## Density of states near the Fermi level and elastic constant C44 for a set of elemental crystals

Calculations with r2SCAN+D4, carried out in VASP, provide the density of states near the Fermi level and elastic constant C44 of the 8 elemental crystals listed in the table below.

\begin{tabular}{lrr}
\hline
crystal & DOS within 0.2 eV of the Fermi level (states/eV per atom) & C44 (GPa) \\
\hline
K (bcc) & 0.70 & 2.70 \\
Bi (Pm-3m) & 0.51 & 7.47 \\
Ba (bcc) & 1.21 & 9.47 \\
Si (Pm-3m) & 0.40 & 17.96 \\
Ca (fcc) & 1.15 & 18.46 \\
Mg (fcc) & 0.44 & 29.86 \\
As (Pm-3m) & 0.39 & 32.23 \\
Al (fcc) & 0.34 & 53.57 \\
\hline
\end{tabular}

The density of states near the Fermi level and the elastic constant C44 tend to move in opposite directions: crystals with a higher density of states near the Fermi level mostly show a lower elastic constant C44. The tendency does not hold for Ba and K. The density of states near the Fermi level is 1.21 states/eV per atom for Ba and 0.70 states/eV per atom for K, but the elastic constant C44 of Ba, 9.47 GPa, is higher than the 2.70 GPa of K. The elastic constant C44 ranges from 2.70 GPa for K to 53.57 GPa for Al.